Table of effective electron mass, volume per atom and elastic constant C44 for crystals of space group P4/mmm

Here you find 6 crystals of space group P4/mmm. For each of them, the effective electron mass, volume per atom and elastic constant C44 were calculated with AM05 in SIESTA, and the table shows the results.

```
crystal    electron mass (mₑ)  volume per atom (Å³)  C44 (GPa)
YAlN2                     0.1                 12.00        149
Ba2ScTaO6                 0.4                 13.86         95
Ba2ZrSnO6                 0.4                 14.53         89
RbMg4As2P                 0.4                 25.63          5
CsPbIF2                   0.2                 32.53          4
KBaI2Br                   0.4                 55.15          1
```

The order by volume per atom is the exact reverse of the order by elastic constant C44 for every crystal in the table. The highest elastic constant C44 in the table belongs to YAlN2 and the lowest elastic constant C44 to KBaI2Br.